Using the unnamed code and r2SCAN, we determined the Poisson's ratio, Fermi velocity and transverse speed of sound of 12 crystals of two elements. The table summarizes these results.

```
crystal     structure  Poisson's ratio  mean Fermi velocity (×10⁵ m/s)  transverse speed of sound (km/s)
Ga2Au    antifluorite           0.3994                            11.6                              1.37
InSn        NiAs type           0.3898                            10.6                              1.27
ZrAg           P4/mmm           0.3860                             5.3                              1.77
Zn2Ge    antifluorite           0.3669                            10.4                              1.84
Ta3Nb          P4/mmm           0.3640                             5.3                              2.00
PtPb        NiAs type           0.3567                             8.3                              1.51
NiGe        NiAs type           0.3375                             7.3                              2.66
CoCu3      Cu3Au type           0.3265                             5.1                              2.65
VPt3       Cu3Au type           0.2960                             3.2                              2.58
Ti3Zn      Cu3Au type           0.2917                             2.0                              3.22
VRh3       Cu3Au type           0.2455                             5.1                              3.93
NbSi2          I4/mmm           0.1876                             7.3                              5.00
```

- The data showed a general tendency for the Fermi velocity to be higher where the Poisson's ratio was higher.
- The tendency did not hold for CoCu3 compared with NbSi2: with a higher Poisson's ratio (0.3265 against 0.1876), CoCu3 had a lower Fermi velocity, 5.1 ×10⁵ m/s against 7.3 ×10⁵ m/s.
- The extremes of the Fermi velocity were 11.6 ×10⁵ m/s for Ga2Au and 2.0 ×10⁵ m/s for Ti3Zn.
- Despite a similar Poisson's ratio, 0.3898 for InSn and 0.3860 for ZrAg, their Fermi velocity differed markedly, at 10.6 ×10⁵ m/s and 5.3 ×10⁵ m/s.